## Table of mean nearest-neighbour distance, maximum zone-centre phonon frequency without LO shift and minimum optical phonon frequency: crystals of three elements

For 9 crystals of three elements, the mean nearest-neighbour distance, maximum zone-centre phonon frequency without LO shift and minimum optical phonon frequency given here were computed at the MACE-MPA-0 level using MACE. Of the quantities listed, the mean atomic mass is the one determined by the formula and not by the calculations.

```json
[
  {"crystal": "TiFeSn", "structure": "half-Heusler", "mean nearest-neighbour distance (Å)": 2.600, "mean atomic mass (u)": 74.1, "max. phonon at Γ, no LO shift (cm⁻¹)": 183.4, "min. optical phonon at Γ (cm⁻¹)": 136},
  {"crystal": "Ta2CuW", "structure": "P4/mmm", "mean nearest-neighbour distance (Å)": 2.759, "mean atomic mass (u)": 152.3, "max. phonon at Γ, no LO shift (cm⁻¹)": 164.0, "min. optical phonon at Γ (cm⁻¹)": 88},
  {"crystal": "Ni2AgAu", "structure": "Pmm2", "mean nearest-neighbour distance (Å)": 2.716, "mean atomic mass (u)": 105.6, "max. phonon at Γ, no LO shift (cm⁻¹)": 205.8, "min. optical phonon at Γ (cm⁻¹)": 77},
  {"crystal": "NaGdO2", "structure": "I4_1/amd", "mean nearest-neighbour distance (Å)": 2.344, "mean atomic mass (u)": 53.1, "max. phonon at Γ, no LO shift (cm⁻¹)": 389.6, "min. optical phonon at Γ (cm⁻¹)": 68},
  {"crystal": "Al6P2C3", "structure": "R-3m", "mean nearest-neighbour distance (Å)": 2.095, "mean atomic mass (u)": 23.6, "max. phonon at Γ, no LO shift (cm⁻¹)": 749.9, "min. optical phonon at Γ (cm⁻¹)": 63},
  {"crystal": "ZrCo2Sn2", "structure": "I4/mmm", "mean nearest-neighbour distance (Å)": 2.609, "mean atomic mass (u)": 89.3, "max. phonon at Γ, no LO shift (cm⁻¹)": 248.8, "min. optical phonon at Γ (cm⁻¹)": -34},
  {"crystal": "CoAgAs4", "structure": "R-3m", "mean nearest-neighbour distance (Å)": 2.530, "mean atomic mass (u)": 77.7, "max. phonon at Γ, no LO shift (cm⁻¹)": 176.7, "min. optical phonon at Γ (cm⁻¹)": -38},
  {"crystal": "WTeO6", "structure": "Cmmm", "mean nearest-neighbour distance (Å)": 1.922, "mean atomic mass (u)": 50.9, "max. phonon at Γ, no LO shift (cm⁻¹)": 921.4, "min. optical phonon at Γ (cm⁻¹)": -86},
  {"crystal": "SiCO4", "structure": "P4/nbm", "mean nearest-neighbour distance (Å)": 1.527, "mean atomic mass (u)": 17.3, "max. phonon at Γ, no LO shift (cm⁻¹)": 1052.0, "min. optical phonon at Γ (cm⁻¹)": -99}
]
```

The minimum optical phonon frequencies range from −99 cm⁻¹ for SiCO4 to 136 cm⁻¹ for TiFeSn. In general, the mean nearest-neighbour distance rises with the minimum optical phonon frequency, though not in every case.

One departure concerns TiFeSn and Ni2AgAu. The minimum optical phonon frequency is 136 cm⁻¹ for TiFeSn and 77 cm⁻¹ for Ni2AgAu, while the mean nearest-neighbour distance is 2.600 Å and 2.716 Å respectively, so the mean nearest-neighbour distance of TiFeSn is smaller despite the higher minimum optical phonon frequency. The 3 crystals that contain oxygen have a mean minimum optical phonon frequency of −39 cm⁻¹, compared with 49 cm⁻¹ for the others. Negative entries in the phonon frequency table should be read as imaginary frequencies, and they indicate that the structure is not stable in this form.